## Films that contain oxygen compared by electron affinity, ionisation energy and band gap

This covers 14 films that contain oxygen. The electron affinity, ionisation energy and band gap in the table were all obtained from HSE06@PBE calculations in GPAW. Before these calculations, the structures had been relaxed with PBEsol, which is another method.

| crystal | crystal structure | film | electron affinity (eV) | ionisation energy (eV) | band gap (eV) |
|---|---|---|---|---|---|
| Li2O(111) | – | 13 Å, Li at the surface | 0.891 | 5.21 | 4.320 |
| Y2HfSiO7(010) | Cm | 4.6 Å | 1.344 | 6.06 | 4.720 |
| La2SeO2(11-20) | P-3m1 | 4.0 Å | 1.544 | 5.08 | 3.532 |
| Y2O3(0001) | P-3m1 | 17.3 Å | 1.583 | 7.53 | 5.942 |
| Mg5Zn2O7(001) | C2/m | 13.2 Å | 2.216 | 5.92 | 3.700 |
| Bi2O3(010) | P2_1/c | 12.1 Å | 2.669 | 5.86 | 3.189 |
| TaBO4(100) | I4_1/amd | 9.3 Å | 3.575 | 8.49 | 4.910 |
| TaBiO4(110) | I4_1/amd | 10.5 Å | 3.856 | 8.33 | 4.471 |
| ZnO(001) | rock salt | 10.7 Å | 3.967 | 6.50 | 2.531 |
| Ga2O3(10-11) | R-3c | 6.2 Å | 4.702 | 9.15 | 4.446 |
| BAsO4(100) | I-4 | 9.0 Å | 4.797 | 9.80 | 5.000 |
| Hf3Sn2O10(100) | – | 9 Å, Sn at the surface | 4.814 | 6.74 | 1.926 |
| SnO2(0001) | P3_221 | 10.4 Å | 5.359 | 8.70 | 3.340 |
| GeO2(100) | P4_2/mnm | 8.8 Å | 5.995 | 9.87 | 3.873 |

The electron affinity ranges from 0.891 eV for Li2O(111) up to 5.995 eV for GeO2(100). Going up in ionisation energy, the electron affinity mostly goes up as well: a higher ionisation energy tends to come with a larger electron affinity. TaBO4(100) doesn't fit that tendency. Its ionisation energy is higher than that of Hf3Sn2O10(100) (8.49 eV against 6.74 eV), yet its electron affinity is smaller (3.575 eV against 4.814 eV).